Below: effective electron mass, band gap and effective hole mass for 8 crystals that contain zinc, as calculated with r2SCAN in VASP. The crystal structures had been relaxed with PBEsol before these calculations. Unlike the other columns, the mean atomic mass followed directly from the formula.

| crystal | structure | electron mass (mₑ) | band gap (eV) | mean atomic mass (u) | hole mass (mₑ) |
|---|---|---|---|---|---|
| Mg2ZnCdS4 | Cm | 0.22 | 2.7 | 44 | 0.6 |
| MgZn2Se2S | Cmc2_1 | 0.18 | 2.7 | 58 | 0.5 |
| Mg2ZnCdS4 | P3m1 | 0.23 | 2.5 | 44 | 0.6 |
| MgZn5O6 | R3 | 0.23 | 1.7 | 37 | 0.7 |
| LiZnPTe2Se2 | C2 | 0.69 | 1.1 | 74 | 0.6 |
| ZnSiN2 | P3m1 | 0.26 | 1.1 | 30 | 0.7 |
| Zn2Al2CdO6 | R3m | 0.38 | 1.0 | 36 | 1.5 |
| Zn2In2CdO6 | R3m | 0.16 | 0.7 | 52 | 0.8 |

The mean band gap was 2.6 eV among the 3 crystals that contain sulfur and 1.1 eV among the rest. A larger band gap tended to go with a smaller effective hole mass in this table. Against this tendency, the effective hole mass of MgZn5O6 (0.7 mₑ) was larger than that of LiZnPTe2Se2 (0.6 mₑ), even though MgZn5O6 had the larger band gap (1.7 eV against 1.1 eV). These calculations did not show whether all of these crystals can be made. Some of them exist only on paper.